Below are 11 films with (110) faces that contain molybdenum with their surface energy and mean nearest-neighbour distance. All values come from PET-OMat-S calculations run in UPET.

| crystal | crystal structure | film | surface energy (J/m²) | mean nearest-neighbour distance (Å) |
|---|---|---|---|---|
| WMo(110) | Cmme | 7.7 Å | 3.216 | 2.587 |
| W5Mo2(110) | C2/m | 4.3 Å | 3.157 | 2.502 |
| W3Mo2(110) | I4/mmm | 4.4 Å | 2.883 | 2.580 |
| TiMoN(110) | Imma | 4.5 Å | 2.504 | 1.949 |
| Ti3Mo4(110) | C2/m | 4.2 Å | 2.375 | 2.456 |
| TiFe2Mo(110) | P4/mmm | 4.2 Å | 2.312 | 2.400 |
| AlRu2Mo(110) | Heusler | 4.3 Å | 2.161 | 2.523 |
| ZrMoSi(110) | Fmmm | 8.8 Å | 2.072 | 2.610 |
| TiMo(110) | CsCl type | 4.4 Å | 1.972 | 2.546 |
| MoB4(110) | Immm | 10.2 Å | 1.846 | 1.833 |
| Mo5As4(110) | I4/m | 20.3 Å | 0.838 | 2.529 |

Of all entries, ZrMoSi(110) reaches the largest mean nearest-neighbour distance with 2.610 Å, while MoB4(110) stays at 1.833 Å, the smallest value listed. Knowing the surface energy of a crystal in this table says little about its mean nearest-neighbour distance.